### A survey of crystals of space group P-3m1 by calculated lattice parameter a and maximum atomic spin moment

In what follows, 9 crystals of space group P-3m1 are compared by their lattice parameter a and maximum atomic spin moment, all calculated with LDA in CP2K.

```
crystal    a (Å)  max. spin moment of an atom (μB)
MnZnTe2    4.016                              4.42
CrTe2      3.744                              2.97
TiAl2PbO6  3.283                              0.00
MgMnTe2    4.114                              4.61
FeTe2      3.696                              1.43
Al2Co      2.723                              0.44
V2Ge2Te5   3.961                              2.44
VSnS4      3.443                              1.25
MnMoP2     3.176                              1.69
```

- A larger lattice parameter a is, for the most part, accompanied by a larger maximum atomic spin moment.
- One exception is VSnS4: its lattice parameter a is larger than that of MnMoP2 (3.443 Å against 3.176 Å), yet its maximum atomic spin moment, 1.25 μB, is smaller than that of MnMoP2, 1.69 μB.
- Across the table, the maximum atomic spin moment is largest for MgMnTe2 (4.61 μB) and smallest for TiAl2PbO6 (0.00 μB).
- For the 5 crystals that contain tellurium, the maximum atomic spin moment averages 3.17 μB, whereas the other crystals average 0.84 μB.